Distance to the site's neighbours and change in volume per atom for a set of point defects in crystals that contain copper

The table lists the distance to the site's neighbours and change in volume per atom of 9 point defects in crystals that contain copper, all calculated with vdW-DF-cx in SIESTA.

| crystal | crystal structure | defect | mean distance to neighbours (Å) | change in volume (%) |
|---|---|---|---|---|
| Li4CuAgBi2 | R3m | 12.5% Sn | 2.99 | -1.6 |
| GaCuI4 | C2/m | 16.7% Si | 2.90 | -0.2 |
| InCuAgPt | Pmmm | 25% Zn | 2.84 | 0.2 |
| SrCu2Sb2 | P4/nmm | 12.5% Bi | 2.77 | 1.2 |
| Cu5Au2Pd | P4/mmm | 25% Hg | 2.67 | 0.7 |
| Cu | fcc | 12.5% Ag | 2.58 | 6.2 |
| Co3Cu | P-6m2 | 16.7% Ni | 2.45 | 0.3 |
| ScGaCu2O4 | P-3m1 | Zn-doped, cell of 32 atoms | 2.12 | 0.5 |
| ZnCuO2 | R3m | 25% In | 2.09 | 4.9 |

Of the crystals in the table, Li4CuAgBi2 with 12.5% Sn had the largest distance to the site's neighbours, at 2.99 Å, and ZnCuO2 with 25% In the smallest, at 2.09 Å. In most cases, a larger change in volume per atom went with a smaller distance to the site's neighbours. SrCu2Sb2 with 12.5% Bi and Co3Cu with 16.7% Ni went against this. With a change in volume per atom of 1.2 %, SrCu2Sb2 with 12.5% Bi exceeded Co3Cu with 16.7% Ni, at 0.3 %, yet the distance to the site's neighbours of SrCu2Sb2 with 12.5% Bi was 2.77 Å and thus larger than the 2.45 Å of Co3Cu with 16.7% Ni.